Calculated Young's modulus, elastic constant C13, elastic constant C11 and mean nearest-neighbour distance across crystals that contain tantalum

Listed below are 12 crystals that contain tantalum with their Young's modulus, elastic constant C13, elastic constant C11 and mean nearest-neighbour distance, all calculated with SevenNet-l3i5 in SevenNet.

```
crystal,Young's modulus (GPa),C13 (GPa),C11 (GPa),mean nearest-neighbour distance (Å)
Ta5WN6 (P-31m),392.0,168,533,2.2298
ZrHf2TaN4 (I-4m2),264.1,170,489,2.2394
Ta2Mo3C5 (P-6m2),397.5,148,470,2.2134
Ta2NbN3 (P-6),327.7,153,393,2.0932
Zr4TaV3C4N4 (P3m1),233.8,166,349,2.2047
Cs2TaNbO6 (P4/mmm),267.3,90,340,2.2443
TaCo2Rh (P4/mmm),162.1,183,311,2.6192
Ta2AlRu3 (P4/mmm),88.6,237,268,2.6885
TaWSi3Ge (P4mm),224.5,119,264,2.6648
TiTaN2 (P3m1),101.4,204,260,1.9744
Ta2Al3Pt (P6_3/mmc),144.2,148,250,2.6206
TiTaAl5Co (P4/mmm),75.3,87,157,2.7094
```

Values of elastic constant C11 range from 157 GPa for TiTaAl5Co up to 533 GPa for Ta5WN6. As a rule, though not always, the entries with a higher elastic constant C11 also show a higher Young's modulus. Consider ZrHf2TaN4 and Ta2NbN3. Although the elastic constant C11 of ZrHf2TaN4 is higher (489 GPa against 393 GPa), its Young's modulus is lower: 264.1 GPa against 327.7 GPa. The comparison of Ta2AlRu3 with Ta2Al3Pt runs against the tendency too: elastic constant C11 is 268 GPa for Ta2AlRu3 and 250 GPa for Ta2Al3Pt, so Ta2AlRu3 has the higher elastic constant C11, but Young's modulus is 88.6 GPa for Ta2AlRu3 and 144.2 GPa for Ta2Al3Pt, which makes it lower for Ta2AlRu3. Similar elastic constant C11 need not mean similar Young's modulus: Ta2AlRu3 (268 GPa, 88.6 GPa) and TaWSi3Ge (264 GPa, 224.5 GPa) show this. Splitting the table, the 3 crystals that contain aluminium average 225 GPa in elastic constant C11, while the others average 379 GPa.